For 19 films that contain silicon we collect here the band gap, ionisation energy and electron affinity, obtained from calculations with r2SCAN in VASP.

| crystal | crystal structure | film | band gap (eV) | ionisation energy (eV) | electron affinity (eV) |
|---|---|---|---|---|---|
| Cs2SiF6(110) | Fm-3m | 12.5 Å | 7.479 | 8.18 | 0.70 |
| SiN2(001) | Pa-3 | 8.9 Å | 3.871 | 6.11 | 2.24 |
| SiC(10-10) | P6_3mc | 5.3 Å, H-capped | 3.588 | 5.30 | 1.71 |
| ZnSiO3(11-20) | R3m | 7.8 Å | 3.425 | 7.32 | 3.90 |
| SiGeO4(100) | Cmmm | 9.2 Å | 3.321 | 8.18 | 4.86 |
| NbSi2BiO8(100) | I-4m2 | 6.8 Å | 2.513 | 6.91 | 4.40 |
| SiGe2(101) | I4_1/amd | 3.9 Å, H-capped | 2.273 | 5.08 | 2.81 |
| SiSn(11-20) | wurtzite | 8.4 Å, H-capped | 1.761 | 4.91 | 3.15 |
| Si3Sn(100) | P2/m | 5.7 Å, H-capped | 1.496 | 4.99 | 3.49 |
| ZnSiN2(11-20) | P3m1 | 9.1 Å | 1.403 | 5.19 | 3.79 |
| Si3As3N(0001) | P6_3/m | 9.6 Å | 1.344 | 5.44 | 4.09 |
| MgSiAs2(110) | I-42d | 10.5 Å | 1.165 | 5.40 | 4.23 |
| TiSiC2(11-20) | P3m1 | 9.7 Å | 1.148 | 4.31 | 3.16 |
| Si3Ge(110) | Cmcm | 12.7 Å, H-capped | 1.122 | 4.80 | 3.68 |
| ZnSiAsP(010) | Cc | 7.7 Å | 0.944 | 5.54 | 4.59 |
| CdSiTeC(11-20) | R3m | 7.8 Å | 0.901 | 5.22 | 4.32 |
| SiGe(10-10) | wurtzite | 16.9 Å, H-capped | 0.853 | 4.40 | 3.54 |
| Mg2Si(110) | antifluorite | 9.0 Å | 0.754 | 3.98 | 3.22 |
| SiGe3(010) | Imm2 | 13.1 Å, H-capped | 0.710 | 4.38 | 3.67 |

Averaged over the 3 crystals that contain oxygen, the ionisation energy is 7.47 eV, compared with 5.20 eV for the remaining ones. Crystals with a higher ionisation energy mostly show a larger band gap too, even if a few do not follow this pattern. The tendency breaks down for ZnSiAsP(010) and SiSn(11-20): ZnSiAsP(010) has the higher ionisation energy of the two (5.54 eV against 4.91 eV), yet its band gap (0.944 eV) is smaller than that of SiSn(11-20) (1.761 eV).